On the maximum atomic spin moments of crystals that contain manganese

The following table holds calculated maximum atomic spin moments for 9 crystals that contain manganese. The calculations used PBE and were run in GPAW. Before these calculations, the structures were relaxed with PBEsol. Unlike the other columns, the mean atomic mass is taken from the formula, not from the calculations.

\begin{tabular}{lrrr}
\hline
crystal & structure & mean atomic mass (u) & max. spin moment of an atom (μB) \\
\hline
Li2MnF6 & P-31m & 20.31 & 2.68 \\
Ti2MnCoO6 & R3 & 30.56 & 3.64 \\
MnBe2Co & Heusler & 32.97 & 2.58 \\
MnCoSi & Pnma & 47.32 & 2.66 \\
Mn6ZnAgN2 & P4/mmm & 53.09 & 3.14 \\
NbMnC & Pnc2 & 53.29 & 1.66 \\
MnPd2 & Pnma & 89.26 & 3.69 \\
MnFe3CoNiPt2 & Amm2 & 91.28 & 3.14 \\
MnIrSi & Pnma & 91.75 & 3.14 \\
\hline
\end{tabular}

Between maximum atomic spin moment and mean atomic mass, the values in the table reveal no clear connection. No crystal here exceeds MnPd2 in maximum atomic spin moment, and none falls below NbMnC.